Maximum atomic spin moment, change in volume per atom and distance to the site's neighbours for a set of point defects in crystals that contain tellurium

The maximum atomic spin moment, change in volume per atom and distance to the site's neighbours in this table were calculated for 9 point defects in crystals that contain tellurium with PBEsol. The calculations were run in the unnamed plane-wave code.

\begin{tabular}{lrrrrr}
\hline
crystal & crystal structure & defect & max. spin moment of an atom (μB) & change in volume (\%) & mean distance to neighbours (Å) \\
\hline
Na2Cu2TeO6 & C2/m & Ta-doped, cell of 44 atoms & 0.5 & -0.13 & 2.0045 \\
CdTe & zinc blende & Sb-doped, cell of 32 atoms & 0.2 & 2.09 & 3.0090 \\
Mn2CrTe3 & C2/m & Li-doped, cell of 24 atoms & 3.8 & 0.86 & 2.8529 \\
MgTe & wurtzite & Co-doped, cell of 48 atoms & 2.2 & -1.13 & 2.5684 \\
ZnCdTe2 & Cm & Sb-doped, cell of 32 atoms & 0.3 & 2.22 & 3.0373 \\
ZnTe & zinc blende & P-doped, cell of 32 atoms & 0.3 & 1.35 & 2.7564 \\
CsGdCdTe3 & Cmcm & Sb-doped, cell of 36 atoms & 6.9 & -0.38 & 2.9990 \\
MnTe & NiAs type & Fe-doped, cell of 36 atoms & 3.7 & -1.19 & 2.8155 \\
PbTe & rock salt & Mn-doped, cell of 32 atoms & 4.4 & -1.88 & 2.9725 \\
\hline
\end{tabular}

Crystals with a larger change in volume per atom mostly have a smaller maximum atomic spin moment. Not every pair follows the pattern. For Li-doped Mn2CrTe3 and Co-doped MgTe, the changes in volume per atom are 0.86 % and -1.13 %, so Li-doped Mn2CrTe3 has the larger change in volume per atom, yet the maximum atomic spin moments are 3.8 μB and 2.2 μB, and the maximum atomic spin moment of Li-doped Mn2CrTe3 is the larger one. Among the 3 crystals that contain cadmium, the change in volume per atom averages 1.31 %, while the others average -0.35 %.